This section reports the shear modulus and elastic constant C44 of 12 crystals that contain lutetium. The values were computed at the PBEsol level using VASP 6.6.1.

```
crystal             shear modulus (GPa)  C44 (GPa)
CsLuCl4 (R-3m)                        8       17.5
Lu2HgS4 (spinel)                     23       31.3
RbLuF4 (R-3m)                        30       31.5
LuBS3 (R-3c)                         28       31.5
LuVO4 (I4_1/amd)                     55       46.5
LuCd (CsCl type)                     32       54.4
NaLu2CuO4 (I-4m2)                    52       56.1
LaLuSc2O6 (R3)                       73       71.2
NaLiLu2O4 (I-4m2)                    73       74.9
Lu2GaInO6 (P-6m2)                    69       81.6
LuPt3 (Cu3Au type)                   96      119.2
LuAlO3 (R3m)                         85      120.5
```

Where the elastic constant C44 is higher, the shear modulus is mostly higher too. The tendency does not hold for Lu2GaInO6 and LaLuSc2O6. Of the two, Lu2GaInO6 has the higher elastic constant C44, at 81.6 GPa compared with 71.2 GPa. Its shear modulus, however, is lower: 69 GPa compared with 73 GPa. The shear modulus ranges from 8 GPa for CsLuCl4 to 96 GPa for LuPt3.